The table below collects the elastic constant C11, minimum optical phonon frequency and shear modulus of 13 crystals that contain nitrogen, all of them calculated with SevenNet-0 in SevenNet.

```
crystal,C11 (GPa),min. optical phonon at Γ (cm⁻¹),shear modulus (GPa)
ZrHfN2 (P-6m2),382.14,135,105.36
ZrAlMo4N6 (P-3m1),442.53,-73,99.19
YScN2 (P3m1),183.88,196,48.55
ZrNbV2N4 (P4/mmm),403.84,-53,54.15
MgCdNF (P3m1),95.70,56,19.64
ScAl4GaN6 (P3m1),311.45,79,83.29
HfWN (P3m1),340.70,86,75.88
YScN2 (P4/nmm),315.84,131,100.90
Nb4CN2 (I4/mmm),443.67,49,78.41
HfTiCN (P4/mmm),511.88,155,144.87
YZr3HfAlN2 (P3m1),184.00,41,41.61
Zr4Hf2CN5 (P3m1),395.22,63,106.01
Ti4V2CN (P-3m1),241.27,46,46.86
```

Comparing the elastic constant C11 with the shear modulus, one finds that the two mostly rise together, a higher elastic constant C11 going with a higher shear modulus in most of the table. Compare ZrNbV2N4 and YScN2 (P4/nmm). Although the elastic constant C11 of ZrNbV2N4 is higher (403.84 GPa against 315.84 GPa), its shear modulus (54.15 GPa) is lower than the 100.90 GPa of YScN2 (P4/nmm). Another departure occurs between Nb4CN2 and ZrHfN2. Here Nb4CN2 combines the higher elastic constant C11, 443.67 GPa as against 382.14 GPa, with a shear modulus of 78.41 GPa that is lower than that of ZrHfN2 (105.36 GPa). The shear moduli range from 19.64 GPa for MgCdNF up to 144.87 GPa for HfTiCN.

In the table of phonon frequencies that follows, a negative entry stands for an imaginary frequency, and its presence indicates that the structure is not stable in the form considered here.